The table holds calculated Young's modulus and elastic constant C33 of 12 crystals of two elements. Method: PET-OMat-S. Program: UPET.

```
crystal,structure,Young's modulus (GPa),C33 (GPa)
BN,wurtzite,837,1021
WN,wurtzite,250,724
NiW2,I4/mmm,161,393
Fe11Ni,P-6m2,295,364
RuMo,P4/mmm,273,359
Ta8Cr,I4/mmm,111,259
FeCo8,I4/mmm,223,236
CoCu,P4/nmm,180,205
NbCu,NiAs type,84,196
In2Fe3,R-3m,91,141
La2Ag17,R-3m,54,120
SiO2,P3_221,96,97
```

Where the Young's modulus is higher, the elastic constant C33 is mostly higher too. Compare Fe11Ni and WN. For Fe11Ni, the Young's modulus is 295 GPa, for WN it is 250 GPa. So the Young's modulus of Fe11Ni is higher. But the elastic constant C33 of Fe11Ni, 364 GPa, is lower than that of WN, 724 GPa. The Young's modulus is highest for BN (837 GPa) and lowest for La2Ag17 (54 GPa).